Crystals of space group P2/m that contain sulfur: formation energy and density

We calculated the formation energy and density of 13 crystals of space group P2/m that contain sulfur with r2SCAN, using VASP, and the results are listed below. The mean atomic mass does not come out of the calculations but follows from the chemical formula.

| crystal | formation energy (eV/atom) | mean atomic mass (u) | density (g/cm³) |
|---|---|---|---|
| Mg2ZnGe3S6 | -0.7179 | 43.7 | 4.0 |
| NbVMo2S8 | -0.7930 | 49.4 | 4.6 |
| GaCdS2Cl | -0.6961 | 56.3 | 4.0 |
| MnGaS2I | -0.5906 | 63.1 | 4.2 |
| PtSnS4 | -0.2435 | 73.7 | 6.0 |
| VPdTe2S2 | -0.4167 | 79.4 | 5.9 |
| PdSnTe2S2 | -0.2463 | 90.7 | 6.0 |
| Sn4TeSeS2 | -0.3553 | 93.2 | 5.8 |
| PdPtTe2S2 | -0.3648 | 103.5 | 7.6 |
| CsLuSeS | -2.0103 | 104.7 | 5.9 |
| Pb6SeS5 | -0.6744 | 123.5 | 7.6 |
| Pb8Se5S3 | -0.6732 | 134.3 | 7.8 |
| Pb8TeSe6S | -0.6479 | 143.2 | 8.0 |

The mean atomic mass of PdPtTe2S2 (103.5 u) is very close to that of CsLuSeS (104.7 u). Their density, 7.6 g/cm³ and 5.9 g/cm³, is clearly different. On the whole, a higher mean atomic mass goes with a higher density in this table. Expect some exceptions. An example that breaks the pattern: Sn4TeSeS2 (mean atomic mass 93.2 u, density 5.8 g/cm³) and PtSnS4 (mean atomic mass 73.7 u, density 6.0 g/cm³). Although the mean atomic mass of Sn4TeSeS2 is higher, its density is lower. Density is mean atomic mass over volume per atom, so heavier atoms can be outweighed by a larger volume. That is what happens for Sn4TeSeS2: its volume per atom is 26.85 Å³, against 20.25 Å³ for PtSnS4, and this makes it the less dense crystal. Averaged over the 3 crystals that contain lead, the density is 7.8 g/cm³, compared with 5.4 g/cm³ for the rest.